## Calculated density and shear modulus of crystals of space group I4mm

The table below gives the density and shear modulus of 8 crystals of space group I4mm. All values were obtained from PBEsol calculations carried out in VASP.

| crystal | density (g/cm³) | shear modulus (GPa) |
|---|---|---|
| KNa2AgO2 | 3.42 | 7 |
| LaIrSi3 | 7.76 | 71 |
| BaSr3Sb2O | 5.04 | 26 |
| YVAl6 | 3.74 | 75 |
| Ti2NbCN2 | 6.37 | 200 |
| AlWMo | 11.09 | 99 |
| SnP | 5.74 | 40 |
| ZrHfN2O | 6.03 | 41 |

A higher shear modulus is, on the whole, accompanied by a higher density. The comparison of YVAl6 with SnP runs counter to this trend. Although YVAl6 has the higher shear modulus of the two (75 GPa against 40 GPa), its density is lower (3.74 g/cm³ against 5.74 g/cm³). Of the crystals in the table, 3 contain oxygen. Their mean density is 4.83 g/cm³, whereas the remaining crystals average 6.94 g/cm³.